**Mean nearest-neighbour distance and bulk modulus of crystals that contain nickel**

The table below lists the mean nearest-neighbour distance and bulk modulus of 7 crystals that contain nickel, all calculated with r2SCAN in VASP.

```
crystal,structure,mean nearest-neighbour distance (Å),bulk modulus (GPa)
K4NiPdAs4,C2/m,2.752,24
NiHg3,Cu3Au type,2.987,86
NiGe2,fluorite,2.460,123
ZrNi3,Cu3Au type,2.629,184
NiSi,CsCl type,2.426,195
CoNi,P4/mmm,2.429,223
Co3NiSi4,R3,2.303,239
```

Where the mean nearest-neighbour distance is larger, the bulk modulus is mostly lower. NiHg3 and K4NiPdAs4 go against this tendency. NiHg3 has the larger mean nearest-neighbour distance (2.987 Å against 2.752 Å), yet its bulk modulus is higher than that of K4NiPdAs4: 86 GPa compared with 24 GPa. NiHg3 tops the list for mean nearest-neighbour distance with 2.987 Å, while Co3NiSi4 comes last with 2.303 Å.